## Crystals that contain zinc: computed density and mean nearest-neighbour distance

Here are the calculated density and mean nearest-neighbour distance for 6 crystals that contain zinc, obtained with PBEsol in CP2K.

```
crystal           density (g/cm³)  mean nearest-neighbour distance (Å)
CdZnS2 (P3m1)               4.521                                2.384
ZnCuS2 (Pmc2_1)             4.416                                2.255
ZnCuSe2 (Pmc2_1)            5.585                                2.379
BaZnF4 (R-3m)               5.101                                2.234
ZnMoO4 (P2/c)               5.702                                1.865
ZnCuTe2 (Pmc2_1)            6.008                                2.558
```

In this table the density and the mean nearest-neighbour distance show no clear relation. With one element replaced by the next down its group, the mean nearest-neighbour distance rises throughout: ZnCuS2 2.255 Å, ZnCuSe2 2.379 Å, ZnCuTe2 2.558 Å.